### Calculated outward shift of the neighbours and maximum shift of a host atom of point defects in crystals that contain palladium

Using MEAM as implemented in LAMMPS 22 Jul 2025, we obtain the outward shift of the neighbours and maximum shift of a host atom of 15 point defects in crystals that contain palladium, shown in the table.

```
crystal  crystal structure                                                                                    defect  mean outward shift of neighbours (Å)  max. shift of a host atom (Å)
CoPd3           Cu3Au type                                                       Pd-on-Co antisite, cell of 32 atoms                                 0.037                          0.037
Ni3Pd           Cu3Au type                                                       Pd-on-Ni antisite, cell of 32 atoms                                 0.032                          0.035
Ni2Pd            CdI2 type                                                       Pd-on-Ni antisite, cell of 27 atoms                                 0.024                          0.033
FePd             NiAs type                                                       Pd-on-Fe antisite, cell of 36 atoms                                 0.016                          0.034
Cu3Pd               P4/mmm  Pd-on-Cu antisite (site 2 of 2), −2% biaxial strain in the (001) plane, cell of 32 atoms                                 0.016                          0.064
TiPd3           Cu3Au type                                                       Ti-on-Pd antisite, cell of 32 atoms                                 0.010                          0.058
CoPd                  R-3m                                                       Pd-on-Co antisite, cell of 32 atoms                                 0.005                          0.027
Ni3Pd2              I4/mmm                                      Ni vacancy (next to 4 Ni and 8 Pd), cell of 24 atoms                                 0.002                          0.048
Cu7Pd                 Pmmm                                                       Cu-on-Pd antisite, cell of 32 atoms                                -0.005                          0.061
CuPd7                Fm-3m                                     Pd vacancy (next to 2 Cu and 10 Pd), cell of 31 atoms                                -0.013                          0.074
Pd                     hcp                                                              Pd vacancy, cell of 35 atoms                                -0.019                          0.026
Pd4Mo                 R-3m                                              Pd vacancy (next to 12 Pd), cell of 34 atoms                                -0.023                          0.060
NiPd                  R-3m                                                              Pd vacancy, cell of 31 atoms                                -0.024                          0.053
Co2Pd                 Immm                                                       Co-on-Pd antisite, cell of 27 atoms                                -0.025                          0.029
CuPd3               I4/mmm                                                Pd vacancy (site 2 of 2), cell of 31 atoms                                -0.039                          0.058
```

Knowing the maximum shift of a host atom of a crystal here says little about its outward shift of the neighbours. The Pd-on-Co antisite in CoPd3 has the largest outward shift of the neighbours in the table (0.037 Å), and the Pd vacancy in CuPd3 has the smallest outward shift of the neighbours (-0.039 Å).